The density, Young's modulus and bulk modulus of crystals of 5 elements

Here are 10 crystals of 5 elements, each with its density, Young's modulus and bulk modulus. None of these numbers is measured. They come from MACE-MPA-0 calculations that I ran in MACE 0.3.16. These calculations do not show which of the crystals can be made in practice. Some of them exist only on paper.

```
crystal              density (g/cm³)  Young's modulus (GPa)  bulk modulus (GPa)
Zr2Ta2PC2N (P4/mmm)             9.93                  323.5              237.82
MnFeNi3PdPt2 (Amm2)            12.23                  232.1              197.50
ZrSiGeSnO8 (P-1)                5.64                  264.7              188.81
Zn3AlGa2In3O12 (Cm)             5.92                  152.7              153.24
BaSrTaInO6 (I4/mmm)             7.03                  188.6              142.17
MgGa2In2CdO8 (Cm)               5.91                  125.1              138.31
Sr2ScMnO5F (Pmmm)               4.81                  204.6              121.74
AlGaInSbAs2 (C2)                4.88                   67.3               55.04
GaIn5SbAs4P (Pm)                5.19                   55.5               50.22
AlGaInSb2As (Cm)                4.94                   63.1               50.04
```

Crystals with a higher bulk modulus mostly turn out to have a higher density as well. The rule does not hold for ZrSiGeSnO8 compared with BaSrTaInO6. Its bulk modulus is higher (188.81 GPa versus 142.17 GPa), but its density is lower (5.64 g/cm³ versus 7.03 g/cm³). If I separate the 5 crystals that contain gallium from the others, their mean density comes to 5.37 g/cm³, compared with 7.93 g/cm³.